### Results for crystals that contain magnesium: density, mean nearest-neighbour distance and formation energy

For 6 crystals that contain magnesium, the density, mean nearest-neighbour distance and formation energy were calculated with SevenNet-0 in SevenNet 0.13.0. The results are given below.

| crystal | structure | density (g/cm³) | mean nearest-neighbour distance (Å) | formation energy (eV/atom) |
|---|---|---|---|---|
| MgCd5O6 | Cm | 5.840 | 2.149 | -1.29 |
| Mg2Sn2PbS5 | I4/mmm | 4.730 | 2.629 | -0.78 |
| MgZn4O5 | C2/m | 6.024 | 2.146 | -1.62 |
| MgZn2O3 | C222_1 | 4.537 | 1.996 | -1.86 |
| MgGeO3 | Cmcm | 5.108 | 1.954 | -2.03 |
| KMg2Zn2AsO3 | Amm2 | 3.484 | 2.130 | -1.37 |

Mg2Sn2PbS5 shows the largest mean nearest-neighbour distance in the table (2.629 Å). The smallest mean nearest-neighbour distance belongs to MgGeO3 (1.954 Å). There is a positive tendency: where the mean nearest-neighbour distance is larger, the formation energy is usually higher. Compare MgZn4O5 and KMg2Zn2AsO3: the mean nearest-neighbour distance is 2.146 Å for MgZn4O5 and 2.130 Å for KMg2Zn2AsO3, so MgZn4O5 has the larger mean nearest-neighbour distance. Its formation energy is nevertheless lower, at -1.62 eV/atom against -1.37 eV/atom.